Effective hole mass, minimum direct gap and effective electron mass in crystals that contain oxygen

Listed are 15 crystals that contain oxygen with their effective hole mass, minimum direct gap and effective electron mass, as calculated with PBEsol+D3(BJ) in GPAW 26.7.0. Structures had previously been relaxed with PBEsol. Unlike the other quantities, the mean atomic mass is taken from the formula rather than calculated.

| crystal | mean atomic mass (u) | hole mass (mₑ) | minimum direct gap (eV) | electron mass (mₑ) |
|---|---|---|---|---|
| Mg3Zn4CdO8 (Pm) | 36 | 0.7 | 0.86 | 0.20 |
| IClO (R-3) | 59 | 1.2 | 1.40 | 0.67 |
| In2Ge2O7 (Fd-3m) | 44 | 1.8 | 1.41 | 0.19 |
| SiGeSn2O8 (Cmm2) | 39 | 1.5 | 1.44 | 0.23 |
| SnSiO4 (Cmmm) | 35 | 1.3 | 2.10 | 0.27 |
| AlGaIn2O6 (P-6m2) | 42 | 1.8 | 2.14 | 0.23 |
| AlGa3O6 (Cm) | 33 | 3.2 | 2.71 | 0.27 |
| Al2GaInO6 (Cm) | 33 | 3.2 | 2.80 | 0.30 |
| AlBiO3 (R3m) | 57 | 1.4 | 2.82 | 0.30 |
| Si3SnO8 (P2/m) | 28 | 1.3 | 3.00 | 0.41 |
| Ge2N2O (Imm2) | 38 | 1.3 | 3.12 | 0.33 |
| CdCO3 (R-3c) | 34 | 1.6 | 3.67 | 0.58 |
| KClO3 (P2_1/m) | 25 | 6.0 | 5.40 | 1.99 |
| SiO2 (P4_12_12) | 20 | 1.8 | 5.59 | 0.54 |
| Si2CO6 (C2) | 18 | 2.7 | 6.34 | 0.53 |

The effective electron mass broadly follows the minimum direct gap: crystals whose minimum direct gap is larger mostly have a larger effective electron mass. AlBiO3 departs from this: its minimum direct gap is larger than that of IClO (2.82 eV against 1.40 eV), yet its effective electron mass is smaller (0.30 mₑ against 0.67 mₑ). The effective electron mass ranges from 0.19 mₑ for In2Ge2O7 to 1.99 mₑ for KClO3.